### Computed band gaps for crystals that contain oxygen

This report covers 14 crystals that contain oxygen. Their band gaps were obtained from LAK calculations carried out in VASP and are given in the following table. The geometries were not relaxed in the present calculations. They had been relaxed earlier with PBEsol. Unlike the other columns, the mean atomic mass was not calculated but derived from the formula.

| crystal | structure | band gap (eV) | mean atomic mass (u) |
|---|---|---|---|
| Lu3YO6 | R3 | 4.37 | 71.0 |
| ZrO2 | Pbca | 4.23 | 41.1 |
| SiGeO4 | I4_1md | 4.16 | 27.5 |
| Sr2LaTaO6 | Pmm2 | 2.86 | 59.1 |
| SrTi2PbO6 | I-42m | 2.45 | 48.7 |
| TaNbV2O10 | P4 | 2.24 | 38.3 |
| WO3 | P4/ncc | 1.67 | 58.0 |
| In2O3 | R3m | 1.35 | 55.5 |
| Hf2GeO6 | I4/mmm | 0.66 | 58.4 |
| Ti3VO8 | C2/m | 0.35 | 26.9 |
| V2O5 | Cmmm | 0.17 | 26.0 |
| Ti2NbVO8 | Pmmm | 0.00 | 30.6 |
| Sr2RuSnO6 | P4/mcc | 0.00 | 49.1 |
| Nb2SnPbO6 | P4/mmm | 0.00 | 60.8 |

SrTi2PbO6 and Sr2RuSnO6 show that a similar mean atomic mass need not imply a similar band gap: their mean atomic masses are 48.7 u and 49.1 u, their band gaps 2.45 eV and 0.00 eV. The data do not show any evident connection between the mean atomic mass and the band gap. For the 4 entries that contain vanadium, the mean band gap amounts to 0.69 eV, as against 2.18 eV for the remainder. Calculations of this type do not indicate whether each of these crystals can be synthesised. Some are known only on paper.